## Crystals that contain phosphorus: maximum zone-centre phonon frequency without LO shift, minimum optical phonon frequency, mean nearest-neighbour distance and effective hole mass

This table lists maximum zone-centre phonon frequency without LO shift, minimum optical phonon frequency, mean nearest-neighbour distance and effective hole mass for 7 crystals that contain phosphorus. All values were calculated with PBEsol in VASP.

```
crystal               max. phonon at Γ, no LO shift (cm⁻¹)  min. optical phonon at Γ (cm⁻¹)  mean nearest-neighbour distance (Å)  hole mass (mₑ)
Ba3ZnP2O (P4/mmm)                                      430                          -127.14                               2.4732             0.3
CaSiAsP (I2_12_12_1)                                   493                            59.46                               2.4252             0.3
BaPCl (Cc)                                             293                            59.96                               2.5443             1.1
Ba2AuP (Heusler)                                       147                            64.18                               3.3484             0.2
Al3Ga2As2P3 (Cm)                                       432                            76.18                               2.3795             0.2
B3As2P (Imm2)                                          776                           180.07                               1.9920             0.3
B3P2N (Imm2)                                           973                           286.51                               1.7146             0.3
```

The mean nearest-neighbour distances mostly run against the maximum zone-centre phonon frequencies without LO shift. A crystal with a higher maximum zone-centre phonon frequency without LO shift usually has a smaller mean nearest-neighbour distance. CaSiAsP and Al3Ga2As2P3 run against this tendency. The maximum zone-centre phonon frequency without LO shift of CaSiAsP is higher, at 493 cm⁻¹ against 432 cm⁻¹. Yet its mean nearest-neighbour distance is larger, at 2.4252 Å against 2.3795 Å. The mean nearest-neighbour distance ranges from 1.7146 Å for B3P2N to 3.3484 Å for Ba2AuP. Read a negative phonon frequency in this table as an imaginary one. An imaginary frequency indicates that the crystal is not stable in the listed structure.